Calculated densities of states near the Fermi level of crystals of space group P4/mmm

For 18 crystals of space group P4/mmm I calculated the densities of states near the Fermi level with LAK, running the calculations in VASP 6.6.1. The table lists the results. The geometries were relaxed with PBEsol in a separate step before I ran these calculations. Unlike the other columns, the mean atomic mass needs no calculation beyond the formula.

| crystal | DOS within 0.2 eV of the Fermi level (states/eV per atom) | mean atomic mass (u) |
|---|---|---|
| La2Ti2SeO5 | 0.368 | 53 |
| BaNb2SnO6 | 0.299 | 54 |
| BaAl2SnO6 | 0.069 | 41 |
| CdSnO2 | 0.092 | 66 |
| LiCdAu6 | 0.280 | 163 |
| CrMoO6 | 0.412 | 30 |
| Sr2HfNbO6 | 0.244 | 54 |
| ReTcO6 | 0.252 | 47 |
| BaPd2Bi2 | 0.373 | 154 |
| TiNbN2 | 0.451 | 42 |
| Sr2NbSnO6 | 0.347 | 48 |
| BaSrRh2O6 | 1.016 | 53 |
| TaCo6W | 0.761 | 90 |
| Ba2HfNbO6 | 0.238 | 64 |
| BaSrIr2O6 | 0.693 | 71 |
| LiCdHg6 | 0.290 | 165 |
| NbMoN2 | 0.565 | 54 |
| PtPb3TeSe3 | 0.281 | 148 |

In this table BaSrRh2O6 reaches the highest density of states near the Fermi level, 1.016 states/eV per atom, while BaAl2SnO6 has the lowest density of states near the Fermi level, 0.069 states/eV per atom. The density of states near the Fermi level and the mean atomic mass appear unrelated in this set of crystals. For the 4 crystals that contain tin, the density of states near the Fermi level averages 0.202 states/eV per atom, against 0.445 states/eV per atom for the remaining ones.